The following table gives the band gaps of 8 crystals that contain zirconium, as calculated in GPAW with LDA. All calculations used structures that had been relaxed beforehand with r2SCAN. No calculation was needed for the mean atomic mass, since it follows from the formula.

```
crystal                mean atomic mass (u)  band gap (eV)
ZrIrAs (half-Heusler)                 119.5            0.3
MgZrN2 (R-3m)                          35.9            1.0
ZrTiN2 (P4/mmm)                        41.8            0.0
Zr3HfSe8 (Cmmm)                        90.3            0.0
Zr2TaGe6 (C222)                        88.8            0.0
ZrMoN2 (P3m1)                          53.8            0.0
Zr3SiO8 (Amm2)                         35.8            3.4
Li2ZrSeO6 (R3)                         28.0            2.2
```

In most cases, a larger band gap goes together with a lower mean atomic mass. One exception: ZrIrAs has a larger band gap than ZrTiN2 (0.3 eV against 0.0 eV), while the mean atomic mass of ZrIrAs is higher (119.5 u against 41.8 u).